Crystals of 5 elements: density and volume per atom

I calculated the density and volume per atom of 11 crystals of 5 elements with PET-OMAD-S+D3(BJ). The program used was UPET 0.3.1. The results are collected in the table. The calculations did not produce the mean atomic mass. It was worked out from the formula.

| crystal | structure | density (g/cm³) | mean atomic mass (u) | volume per atom (Å³) |
|---|---|---|---|---|
| HfSi2Ge4SnO16 | C2/m | 6.50 | 37.5 | 9.6 |
| Sc2AlGaInN5 | Cm | 5.94 | 37.1 | 10.4 |
| H5C9SClO | P-1 | 1.81 | 11.6 | 10.6 |
| BaAlBO3F2 | P-62c | 4.65 | 32.6 | 11.7 |
| BaSrZnMoO6 | R-3m | 6.41 | 48.2 | 12.5 |
| BaSrZnMoO6 | F-43m | 6.40 | 48.2 | 12.5 |
| ZnCu2SnSe3S | P1 | 5.73 | 72.5 | 21.0 |
| Al3GaSbAs2P | Pm | 4.12 | 56.7 | 22.9 |
| Al2In4B2Sb3As5 | Amm2 | 5.53 | 79.7 | 23.9 |
| Al2In2SbAs2P | Pm | 4.83 | 73.3 | 25.2 |
| Bi2Sb2Te2Se3S | Pm | 7.36 | 118.6 | 26.8 |

Among these crystals, the volume per atom is largest for Bi2Sb2Te2Se3S, with 26.8 Å³. It is smallest for HfSi2Ge4SnO16, with 9.6 Å³. Most crystals with a higher mean atomic mass also show a larger volume per atom. This does not have to hold for every pair. Comparing HfSi2Ge4SnO16 and H5C9SClO shows an exception. The mean atomic mass is higher for HfSi2Ge4SnO16 (37.5 u) than for H5C9SClO (11.6 u). The volume per atom, however, is smaller for HfSi2Ge4SnO16 (9.6 Å³) than for H5C9SClO (10.6 Å³). The mean volume per atom differs between two groups. It is 24.7 Å³ for the 4 crystals that contain antimony. It is 12.6 Å³ for the others. Not every crystal here has been made. Some exist only on paper. The calculations do not tell us which ones can be made.